This log entry collects the band gap and elastic constant C13 of 8 crystals that contain gallium, calculated at the PBEsol level in the unnamed code. Compared with measured band gaps, those from PBEsol are usually smaller.

| crystal | band gap (eV) | C13 (GPa) |
|---|---|---|
| AlGaCu2O4 (R-3m) | 1.34 | 103.30 |
| YGaIn2O6 (P-6m2) | 1.42 | 101.80 |
| ScGa5N6 (P3m1) | 2.02 | 100.23 |
| GaAg2Au (P-6m2) | 0.00 | 92.89 |
| Ba3Ga2O6 (I4/mmm) | 0.96 | 60.58 |
| Al3Ga2AsP4 (R3m) | 1.27 | 42.49 |
| AlGaAsP3 (P3m1) | 0.00 | 28.03 |
| Al3Ga2InSb6 (P3m1) | 0.00 | 24.92 |

Crystals with a larger band gap tend to have a higher elastic constant C13 as well, though not in every case. Not every pair follows the tendency. The band gap of ScGa5N6 is larger than that of AlGaCu2O4 (2.02 eV versus 1.34 eV), while its elastic constant C13 of 100.23 GPa is lower than the 103.30 GPa of AlGaCu2O4.